**Results for crystals of space group C2: minimum direct gap and mean nearest-neighbour distance**

The table below lists the minimum direct gap and mean nearest-neighbour distance of 9 crystals of space group C2, calculated with r2SCAN in the unnamed code. The mean atomic mass is determined by the formula and does not depend on the calculations.

```
crystal     minimum direct gap (eV)  mean nearest-neighbour distance (Å)  mean atomic mass (u)
Hg4GeSnSe8                      0.7                                2.530                   116
Ga6Sb2AsP3                      0.8                                2.437                    69
Mg2Ge2Sb3P                      0.9                                2.516                    74
KAgSb2S4                        1.2                                2.538                    65
Zr4Se7S                         1.9                                2.506                    79
YScTa2O8                        4.5                                1.950                    52
ScAlSi2O7                       5.3                                1.688                    22
AlGaP2O8                        5.7                                1.571                    24
Si2CO6                          7.3                                1.481                    18
```

If the crystals are compared in pairs, the one with the larger mean nearest-neighbour distance usually has the smaller minimum direct gap. Compare KAgSb2S4 with Ga6Sb2AsP3: KAgSb2S4 has the larger mean nearest-neighbour distance (2.538 Å against 2.437 Å) but the larger minimum direct gap (1.2 eV against 0.8 eV). KAgSb2S4 has the largest mean nearest-neighbour distance in the table, at 2.538 Å, whereas the smallest mean nearest-neighbour distance belongs to Si2CO6, at 1.481 Å.